For 13 crystals that contain sulfur, we calculated the Young's modulus, elastic constant C12, Poisson's ratio and elastic constant C11 with PET-OMAD-S, using UPET. The results are collected in the table below.

```json
[
  {"crystal": "Hg4Te2SeS", "structure": "R3m", "Young's modulus (GPa)": 34, "C12 (GPa)": 34, "Poisson's ratio": 0.37, "C11 (GPa)": 65},
  {"crystal": "Mg3HgS4", "structure": "P-4m2", "Young's modulus (GPa)": 46, "C12 (GPa)": 37, "Poisson's ratio": 0.37, "C11 (GPa)": 85},
  {"crystal": "BaTaS3", "structure": "P6_3/mmc", "Young's modulus (GPa)": 42, "C12 (GPa)": 32, "Poisson's ratio": 0.36, "C11 (GPa)": 84},
  {"crystal": "Mg3BeSeS3", "structure": "R3m", "Young's modulus (GPa)": 48, "C12 (GPa)": 44, "Poisson's ratio": 0.36, "C11 (GPa)": 82},
  {"crystal": "ZrS", "structure": "rock salt", "Young's modulus (GPa)": 124, "C12 (GPa)": 43, "Poisson's ratio": 0.35, "C11 (GPa)": 320},
  {"crystal": "Mg2Zn2CdS5", "structure": "I-4m2", "Young's modulus (GPa)": 59, "C12 (GPa)": 35, "Poisson's ratio": 0.35, "C11 (GPa)": 102},
  {"crystal": "ZnHgS2", "structure": "P6_3mc", "Young's modulus (GPa)": 62, "C12 (GPa)": 50, "Poisson's ratio": 0.34, "C11 (GPa)": 91},
  {"crystal": "GaIn2S3", "structure": "P-3m1", "Young's modulus (GPa)": 54, "C12 (GPa)": 45, "Poisson's ratio": 0.33, "C11 (GPa)": 90},
  {"crystal": "Zn2SeS", "structure": "P-4m2", "Young's modulus (GPa)": 80, "C12 (GPa)": 32, "Poisson's ratio": 0.31, "C11 (GPa)": 120},
  {"crystal": "SnPbSeS", "structure": "R3m", "Young's modulus (GPa)": 63, "C12 (GPa)": 30, "Poisson's ratio": 0.30, "C11 (GPa)": 85},
  {"crystal": "Ba2SnS3", "structure": "P-3m1", "Young's modulus (GPa)": 62, "C12 (GPa)": 30, "Poisson's ratio": 0.29, "C11 (GPa)": 79},
  {"crystal": "ZrS2", "structure": "Fd-3m", "Young's modulus (GPa)": 69, "C12 (GPa)": 30, "Poisson's ratio": 0.23, "C11 (GPa)": 69},
  {"crystal": "ZnGa2S4", "structure": "I-4", "Young's modulus (GPa)": 75, "C12 (GPa)": 31, "Poisson's ratio": 0.23, "C11 (GPa)": 69}
]
```

As a rule, though not without exceptions, the crystals with the higher Young's moduli show the lower Poisson's ratios. ZrS runs against this trend. Its Young's modulus is higher than that of Ba2SnS3 (124 GPa against 62 GPa), yet its Poisson's ratio is higher (0.35 against 0.29). The 3 crystals that contain mercury have a mean Poisson's ratio of 0.36, the others one of 0.31.